Lead-doped crystals compared by change in volume per atom, distance to the site's neighbours and substitution energy

Take 10 lead-doped crystals. Their change in volume per atom, distance to the site's neighbours and substitution energy were worked out with PBEsol in GPAW 26.7.0, and that is what the table shows.

```
crystal     crystal structure                                                              defect  change in volume (%)  mean distance to neighbours (Å)  substitution energy (eV)
InBP2                     R3m                                          Pb-doped, cell of 28 atoms                 0.028                           2.5841                      1.45
Al3In3AsP5               P3m1                                          Pb-doped, cell of 48 atoms                 0.675                           2.6832                      1.41
Al3InP4                 P-4m2                                          Pb-doped, cell of 32 atoms                 1.185                           2.6677                      1.62
Nb3Ga                   Pm-3n                                          Pb-doped, cell of 32 atoms                 1.483                           2.9604                      1.11
AlInAsP                    Pm                                          Pb-doped, cell of 24 atoms                 1.604                           2.7010                      1.45
Al                   P6_3/mmc  Pb-doped, +2% biaxial strain in the (0001) plane, cell of 36 atoms                 2.115                           2.9858                      1.28
AlGaIn2As4                R3m                                          Pb-doped, cell of 32 atoms                 2.628                           2.7395                      1.29
KGa3                     F222                                          Pb-doped, cell of 24 atoms                 3.696                           2.9174                      0.81
Si                   I4_1/amd                                          Pb-doped, cell of 32 atoms                 3.905                           2.8532                      1.15
GaCuSe2                 I-42d                                          Pb-doped, cell of 32 atoms                 5.323                           2.8529                      1.81
```

If you run down the column, Pb-doped GaCuSe2 has the highest substitution energy at 1.81 eV, and Pb-doped KGa3 has the lowest at 0.81 eV. On the whole, the higher the substitution energy, the smaller the distance to the site's neighbours, as a rule rather than without fail. The tendency does not hold for every pair. Pb-doped GaCuSe2 has the higher substitution energy (1.81 eV against 1.41 eV for Pb-doped Al3In3AsP5), yet its distance to the site's neighbours of 2.8529 Å is larger than that of Pb-doped Al3In3AsP5, at 2.6832 Å. We treat the defects as neutral, and the energies refer to exchanging atoms with the pure elements.